# Comparing crystals of space group Cm that contain oxygen by band gap, volume per atom and net spin moment per atom

What follows is a set of 6 crystals of space group Cm that contain oxygen, with the band gap, volume per atom and net spin moment per atom of each worked out by calculation with PBE in CP2K 2026.2.

```
crystal,band gap (eV),volume per atom (Å³),net moment per atom (μB)
MnH4BrClO2,2.3,14.96,0.6
TaNbCoO6,0.5,12.56,0.3
MnZnO2,0.0,12.85,0.0
TiVO4,0.2,11.88,0.2
Ti3VO8,0.4,12.13,0.1
NiH4BrClO2,1.2,13.71,0.2
```

- No crystal in the table has a band gap above that of MnH4BrClO2, which comes to 2.3 eV, and none falls below that of MnZnO2, at 0.0 eV.
- Where the net spin moment per atom is larger, the band gap is usually larger as well.
- The trend is not without exceptions. The net spin moment per atom of TaNbCoO6 is larger than that of NiH4BrClO2, 0.3 μB compared with 0.2 μB, but the band gap of TaNbCoO6 is smaller: 0.5 eV against 1.2 eV.